### Gap between filled and empty levels and defect formation energy across a set of point defects in crystals that contain indium

Below are the gap between filled and empty levels and defect formation energy of 10 point defects in crystals that contain indium. All values come from calculations with PBEsol in Quantum ESPRESSO 7.5.

\begin{tabular}{lrrrr}
\hline
crystal & crystal structure & defect & gap between filled and empty levels (eV) & defect formation energy (eV) \\
\hline
Al2GaInN4 & Pmm2 & Ga interstitial, cell of 33 atoms & 0.000 & 6.85 \\
GaIn2P3 & I-4m2 & Ga-on-P antisite (next to 2 Ga and 2 In), −1\% biaxial strain in the (001) plane, cell of 30 atoms & 0.000 & 2.18 \\
Sc3InN4 & Cmmm & N vacancy (next to 2 In and 4 Sc), cell of 31 atoms & 0.000 & 2.46 \\
InCl & Cmcm & In vacancy, cell of 23 atoms & 0.000 & 0.68 \\
Sc2AlIn2N5 & R3m & In vacancy (site 2 of 2), cell of 39 atoms & 0.000 & 4.55 \\
In4SbAs2P & Pmm2 & Sb-on-P antisite, cell of 32 atoms & 0.031 & 0.40 \\
AlGaInAs3 & P3m1 & Ga-on-Al antisite, cell of 24 atoms & 0.050 & 0.27 \\
AlGaIn2P4 & R3m & Al-on-In antisite (site 2 of 2), cell of 32 atoms & 0.908 & -0.83 \\
GaInO3 & R32 & Ga-on-In antisite, cell of 40 atoms & 1.584 & -0.74 \\
AlGaIn2O6 & P-6m2 & In-on-Ga antisite, cell of 40 atoms & 1.723 & 1.48 \\
\hline
\end{tabular}

Averaged over the 6 crystals that contain gallium, the gap between filled and empty levels comes to 0.711 eV. For the others the mean is 0.008 eV. Taken over the whole table, a smaller gap between filled and empty levels is mostly found together with a higher defect formation energy. An exception is the In-on-Ga antisite in AlGaIn2O6 against the Ga-on-Al antisite in AlGaInAs3: the In-on-Ga antisite in AlGaIn2O6 has the higher defect formation energy of the two (1.48 eV against 0.27 eV), yet its gap between filled and empty levels of 1.723 eV is larger than that of the Ga-on-Al antisite in AlGaInAs3 (0.050 eV).

All defects are taken as neutral, with energies referred to atoms exchanged with the pure elements.